Table of band gaps for crystals that contain silver

The table below lists the band gaps of 9 crystals that contain silver, calculated with TPSS in VASP. The underlying structures are those obtained from an earlier relaxation with HSE06. The column for mean atomic mass requires no calculation, since it is determined by the chemical formula.

\begin{tabular}{lrrr}
\hline
crystal & structure & mean atomic mass (u) & band gap (eV) \\
\hline
AlAgS2 & I-42d & 50 & 2.1 \\
Al3AgAsPTe2 & I2\_12\_12\_1 & 69 & 0.8 \\
Mg2AlAgS4 & Aem2 & 39 & 1.9 \\
Mg2AlAgS4 & Ama2 & 39 & 1.6 \\
Mg2AlAgS4 & I-4 & 39 & 2.5 \\
Al6Ag2AsP3Te4 & Fmm2 & 66 & 0.7 \\
AlAgS2 & P3m1 & 50 & 1.9 \\
Al3AgAs2Te2 & P-4m2 & 74 & 1.0 \\
Mg2AlAgS4 & I-42m & 39 & 2.6 \\
\hline
\end{tabular}

The largest band gap in the table belongs to Mg2AlAgS4 (I-42m) (2.6 eV), whereas the smallest band gap is found for Al6Ag2AsP3Te4 (0.7 eV). The mean atomic mass and the band gap show a broad tendency to run in opposite directions. Crystals with a higher mean atomic mass mostly have a smaller band gap. A counterexample is provided by AlAgS2 (I-42d) and Mg2AlAgS4 (Ama2). The former has the higher mean atomic mass, 50 u as opposed to 39 u, but the larger band gap, 2.1 eV as opposed to 1.6 eV. The comparison between Al3AgAs2Te2 and Al6Ag2AsP3Te4 yields an additional exception, since Al3AgAs2Te2 combines the higher mean atomic mass (74 u versus 66 u) with a band gap that is larger than that of Al6Ag2AsP3Te4 (1.0 eV versus 0.7 eV). Separating out the 6 crystals that contain sulfur gives a mean band gap of 2.1 eV for this subset and 0.8 eV for the others. It should be kept in mind that not every crystal considered here is known to be synthesisable. Some exist only as calculated structures.